Calculations with PBEsol in VASP 6.6.1 were carried out for 20 aluminium-doped crystals that contain nitrogen, and the resulting change in volume per atom and gap between filled and empty levels are collected in the table.

```json
[
  {"crystal": "Ga2B3N5", "crystal structure": "Cm", "defect": "Al-doped, cell of 30 atoms", "change in volume (%)": -0.55, "gap between filled and empty levels (eV)": 2.84},
  {"crystal": "ScGaInN3", "crystal structure": "P3m1", "defect": "Al-doped, cell of 24 atoms", "change in volume (%)": -0.87, "gap between filled and empty levels (eV)": 1.61},
  {"crystal": "Sc4InN5", "crystal structure": "I4/m", "defect": "Al-doped, cell of 40 atoms", "change in volume (%)": -1.71, "gap between filled and empty levels (eV)": 0.76},
  {"crystal": "Sc2Ga3InN6", "crystal structure": "Pm", "defect": "Al-doped, cell of 24 atoms", "change in volume (%)": -0.91, "gap between filled and empty levels (eV)": 0.73},
  {"crystal": "Y2ScGaN4", "crystal structure": "R-3m", "defect": "Al-doped, cell of 32 atoms", "change in volume (%)": -0.67, "gap between filled and empty levels (eV)": 0.69},
  {"crystal": "Sc5InN6", "crystal structure": "P2/m", "defect": "Al-doped, cell of 24 atoms", "change in volume (%)": -1.87, "gap between filled and empty levels (eV)": 0.66},
  {"crystal": "Sc2GaN3", "crystal structure": "P-3m1", "defect": "Al-doped, cell of 24 atoms", "change in volume (%)": -0.83, "gap between filled and empty levels (eV)": 0.59},
  {"crystal": "Sc3InN4", "crystal structure": "Cmmm", "defect": "Al-doped, cell of 32 atoms", "change in volume (%)": -2.13, "gap between filled and empty levels (eV)": 0.57},
  {"crystal": "Ga5In3N8", "crystal structure": "P3m1", "defect": "Al-doped, cell of 48 atoms", "change in volume (%)": -0.27, "gap between filled and empty levels (eV)": 0.23},
  {"crystal": "Sc4GaN5", "crystal structure": "R-3m", "defect": "Al-doped, cell of 40 atoms", "change in volume (%)": -0.48, "gap between filled and empty levels (eV)": 0.21},
  {"crystal": "GaIn3N4", "crystal structure": "Pm", "defect": "Al-doped, cell of 32 atoms", "change in volume (%)": -0.53, "gap between filled and empty levels (eV)": 0.10},
  {"crystal": "Si3Ge3N8", "crystal structure": "P3", "defect": "Al-doped, cell of 28 atoms", "change in volume (%)": 0.26, "gap between filled and empty levels (eV)": 0.00},
  {"crystal": "Si2GeN4", "crystal structure": "I-42d", "defect": "Al-doped, cell of 28 atoms", "change in volume (%)": 1.55, "gap between filled and empty levels (eV)": 0.00},
  {"crystal": "SiGe5N8", "crystal structure": "R-3m", "defect": "Al-doped, cell of 28 atoms", "change in volume (%)": 0.21, "gap between filled and empty levels (eV)": 0.00},
  {"crystal": "SiGeSnN4", "crystal structure": "Pm", "defect": "Al-doped, cell of 28 atoms", "change in volume (%)": 2.11, "gap between filled and empty levels (eV)": 0.00},
  {"crystal": "Si3N4", "crystal structure": "I-43d", "defect": "Al-doped, cell of 28 atoms", "change in volume (%)": 1.51, "gap between filled and empty levels (eV)": 0.00},
  {"crystal": "Hf3N4", "crystal structure": "Fd-3m", "defect": "Al-doped, cell of 28 atoms", "change in volume (%)": -1.64, "gap between filled and empty levels (eV)": 0.00},
  {"crystal": "Ge2SnN4", "crystal structure": "P2_1/m", "defect": "Al-doped, cell of 28 atoms", "change in volume (%)": 0.36, "gap between filled and empty levels (eV)": 0.00},
  {"crystal": "GaB4P2N3", "crystal structure": "R3m", "defect": "Al-doped, cell of 40 atoms", "change in volume (%)": -0.36, "gap between filled and empty levels (eV)": 0.00},
  {"crystal": "Si3Ge2SnN8", "crystal structure": "Pm", "defect": "Al-doped, cell of 28 atoms", "change in volume (%)": 0.44, "gap between filled and empty levels (eV)": 0.00}
]
```

Where a crystal has a larger gap between filled and empty levels than another, its change in volume per atom is in most cases smaller. A counterexample is given by Al-doped Ga2B3N5 and Al-doped Sc3InN4. Although Al-doped Ga2B3N5 has the larger gap between filled and empty levels (2.84 eV against 0.57 eV), a larger change in volume per atom is obtained for it (-0.55 % against -2.13 %).

The same is seen when Al-doped Ga5In3N8 is compared with Al-doped Hf3N4. Although the gap between filled and empty levels of Al-doped Ga5In3N8 is larger (0.23 eV vs. 0.00 eV), the change in volume per atom of Al-doped Ga5In3N8 is larger, at -0.27 % compared with -1.64 % for Al-doped Hf3N4. When only the 6 crystals that contain germanium are considered, the mean gap between filled and empty levels is 0.00 eV. The rest average 0.64 eV.